The electron affinity, band gap and ionisation energy of films that contain oxygen

Listed below are 9 films that contain oxygen together with their electron affinity, band gap and ionisation energy, as calculated with rev-vdW-DF2 using VASP 6.6.1. The crystal structures used in these calculations had previously been relaxed with PBEsol.

```
crystal        crystal structure                     film  electron affinity (eV)  band gap (eV)  ionisation energy (eV)
TiO2(100)                 P2_1/c                    4.7 Å                     5.5           2.37                   7.864
WPbO4(001)                I4_1/a                    9.0 Å                     4.2           3.04                   7.208
Ga2O3(0001)                 R-3c                    9.0 Å                     4.3           2.88                   7.202
HfTiO4(010)             P2_12_12                    5.1 Å                     4.1           2.91                   6.981
LiSiNO(100)               Pca2_1                   10.4 Å                     2.7           3.53                   6.202
Al2O3(0001)                 R-3c                    4.3 Å                     2.6           3.20                   5.795
HfO2(100)               P4_2/nmc                    8.9 Å                     2.3           3.09                   5.375
SrCaPdO3(001)                  –  13 Å, Ca at the surface                     3.4           0.49                   3.892
Sr2PdO3(001)                   –  13 Å, Sr at the surface                     2.8           0.33                   3.127
```

Crystals with a higher ionisation energy tend to have a larger electron affinity as well. The trend does not hold for LiSiNO(100) and SrCaPdO3(001). Although the ionisation energy of LiSiNO(100) is higher, at 6.202 eV compared with 3.892 eV, its electron affinity is smaller: 2.7 eV against 3.4 eV. The highest ionisation energy in the table belongs to TiO2(100) (7.864 eV), the lowest to Sr2PdO3(001) (3.127 eV).